### Ionisation energy and band gap for a set of films with (100) faces that contain oxygen

This table lists 11 films with (100) faces that contain oxygen with their ionisation energy and band gap. All values were calculated with PBE in GPAW. The geometries come from an earlier relaxation with PBEsol.

\begin{tabular}{lrrrr}
\hline
crystal & crystal structure & film & ionisation energy (eV) & band gap (eV) \\
\hline
GeSnO4(100) & P-42\_1m & 4.6 Å & 8.222 & 2.52 \\
SnO2(100) & – & 11 Å, O at the surface & 7.235 & 0.84 \\
ZrO2(100) & P4\_2/nmc & 5.4 Å & 4.677 & 2.55 \\
HfO2(100) & P4\_2/nmc & 16.0 Å & 5.468 & 3.69 \\
SiO2(100) & P4\_12\_12 & 5.0 Å & 8.520 & 5.78 \\
GeO2(100) & P4\_12\_12 & 5.0 Å & 8.388 & 3.62 \\
Hf3Se2O4(100) & – & 8 Å, Se at the surface & 5.654 & 0.87 \\
HfTiO4(100) & I-4m2 & 7.8 Å & 6.810 & 3.08 \\
Nb2O5(100) & Pmmn & 9.5 Å & 6.287 & 1.76 \\
TiO2(100) & rutile & 9.2 Å & 7.659 & 2.33 \\
ScAlGa2O6(100) & – & 12 Å, Sc at the surface & 6.527 & 3.57 \\
\hline
\end{tabular}

The highest ionisation energy in the table belongs to SiO2(100), at 8.520 eV, and the lowest to ZrO2(100), at 4.677 eV. Sorting the entries by ionisation energy does not put them in any recognisable order of band gap. SiO2(100) and GeO2(100) have nearly the same ionisation energy (8.520 eV and 8.388 eV) but clearly different band gap: 5.78 eV against 3.62 eV.